Lead-doped crystals, computed change in volume per atom and substitution energy

For 10 lead-doped crystals, change in volume per atom and substitution energy were calculated with PET-OMat-S, using UPET. The results are tabulated below.

| crystal | crystal structure | defect | change in volume (%) | substitution energy (eV) |
|---|---|---|---|---|
| AlBi3O6 | R3 | Pb-doped, cell of 30 atoms | 0.538 | 0.57 |
| Ga2Te5 | I4/m | Pb-doped, cell of 56 atoms | 0.866 | 0.76 |
| MgCu4Sn | F-43m | Pb-doped, cell of 24 atoms | 1.116 | 0.63 |
| AlInP2 | P3m1 | Pb-doped, cell of 36 atoms | 2.204 | 1.98 |
| GaP | zinc blende | Pb-doped, cell of 32 atoms | 2.350 | 1.92 |
| Ag2O | CdI2 type | Pb-doped, cell of 27 atoms | 2.818 | -1.80 |
| Co3PdSi3Ge | R3 | Pb-doped, cell of 32 atoms | 3.100 | 2.37 |
| Sc2O3 | C2/m | Pb-doped, cell of 30 atoms | 3.211 | 7.79 |
| K2NaCl3 | P-3m1 | Pb-doped, cell of 24 atoms | 3.239 | 3.21 |
| TiH2 | fluorite | Pb-doped, cell of 24 atoms | 7.966 | 4.22 |

Substitution energy is highest for Pb-doped Sc2O3, at 7.79 eV, and lowest for Pb-doped Ag2O, at -1.80 eV. Change in volume per atom and substitution energy tend to rise together: where change in volume per atom is larger, substitution energy is usually higher. Pb-doped Ag2O and Pb-doped Ga2Te5 break the pattern. Change in volume per atom: 2.818 % for Pb-doped Ag2O, 0.866 % for Pb-doped Ga2Te5. Substitution energy: -1.80 eV for Pb-doped Ag2O, 0.76 eV for Pb-doped Ga2Te5, so the substitution energy of Pb-doped Ag2O is lower.